The following table brings together 8 point defects in crystals that contain selenium, with outward shift of the neighbours and maximum gap near the Fermi level for each, as calculated with r2SCAN in the unnamed program.

```
crystal      crystal structure                                                       defect  mean outward shift of neighbours (Å)  max. gap near the Fermi level (eV)
Zn3Be2SeS4                 R3m             Se-on-S antisite (site 2 of 4), cell of 40 atoms                                  0.08                               2.725
Zn4SeS3                  P-43m                           Se-on-S antisite, cell of 32 atoms                                  0.09                               2.379
MgCdSeS                   Pmm2                           S-on-Se antisite, cell of 32 atoms                                 -0.09                               2.180
Ge4Se7S                     C2             S-on-Se antisite (site 3 of 4), cell of 36 atoms                                 -0.04                               2.110
ZnSe                       R3m                   Zn vacancy (site 2 of 4), cell of 31 atoms                                 -0.08                               1.867
Cd3Hg2Se2S3                R3m           Hg-on-Se antisite (next to 4 Hg), cell of 40 atoms                                  0.14                               0.688
ZnCd3Te2Se2               P3m1  Cd-on-Se antisite (next to 3 Cd and 1 Zn), cell of 32 atoms                                  0.15                               0.460
ZrSnSe4                      –                   Se-on-Sn antisite, sheet, cell of 36 atoms                                 -0.07                               0.266
```

No consistent relation between the maximum gap near the Fermi level and the outward shift of the neighbours emerges from these values.